**Calculated band gaps for crystals of space group R3c**

The band gaps given here for 10 crystals of space group R3c were obtained by calculation, using LDA as implemented in SIESTA 5.4.2. The crystal structures had been relaxed with PBE before these calculations were made. The mean atomic mass depends only on the formula and is listed for reference, not as a calculated result.

```
crystal  band gap (eV)  mean atomic mass (u)
VCrO3             0.00                  30.2
TiInO3            0.00                  42.1
LiNbS3            0.74                  39.2
ZnSnO3            1.05                  46.4
AlBiO3            2.76                  56.8
MgTiO3            3.35                  24.0
LiTaO3            3.51                  47.2
YScO3             4.41                  36.4
MgZrO3            4.59                  32.7
MgHfO3            5.04                  50.2
```

There is no clear connection between the band gap and the mean atomic mass among these crystals. The 3 crystals that contain magnesium have a mean band gap of 4.33 eV, and the others one of 1.78 eV.

The band gaps from LDA usually come out smaller than measured band gaps.